I calculated the maximum atomic spin moment and density of states near the Fermi level of 10 crystals that contain iron with OFR2, using VASP 6.6.1, and collected the results in the following table. Before these calculations, all structures had been relaxed with r2SCAN. Unlike the other columns, the mean atomic mass did not come from the calculations, since it follows from the formula alone.

\begin{tabular}{lrrrr}
\hline
crystal & structure & mean atomic mass (u) & max. spin moment of an atom (μB) & DOS within 0.2 eV of the Fermi level (states/eV per atom) \\
\hline
CaYFe2O5 & P4/mmm & 35.6 & 3.3 & 0.391 \\
Al3Fe4 & I4/mmm & 43.5 & 2.4 & 0.447 \\
BaYFe2O5 & P4/mmm & 46.4 & 3.5 & 0.429 \\
MnFe7 & Fm-3m & 55.7 & 3.3 & 0.964 \\
Fe7Ni & Fm-3m & 56.2 & 2.7 & 1.113 \\
FeNi3 & Cu3Au type & 58.0 & 3.0 & 0.706 \\
Ba2Fe2H2Se2O & I4/mmm & 62.5 & 3.5 & 0.337 \\
Ba2Fe2Se2OF2 & I4/mmm & 66.5 & 3.5 & 0.334 \\
TaFePb2O6 & P4/mmm & 74.7 & 3.6 & 0.250 \\
TlFeAg2S4 & I-4 & 75.5 & 3.4 & 0.340 \\
\hline
\end{tabular}

When the crystals were compared, those with a higher density of states near the Fermi level mostly had a smaller maximum atomic spin moment. BaYFe2O5 and TlFeAg2S4 went against this. With 0.429 states/eV per atom, BaYFe2O5 had a higher density of states near the Fermi level than TlFeAg2S4, which had 0.340 states/eV per atom. Even so, the maximum atomic spin moment of BaYFe2O5, 3.5 μB, was larger than that of TlFeAg2S4, 3.4 μB.

The 5 crystals that contain oxygen had a mean maximum atomic spin moment of 3.5 μB, while the mean for the remaining crystals was 3.0 μB. At the top end, the maximum atomic spin moment of TaFePb2O6 was 3.6 μB. At the bottom end was Al3Fe4, with a maximum atomic spin moment of 2.4 μB.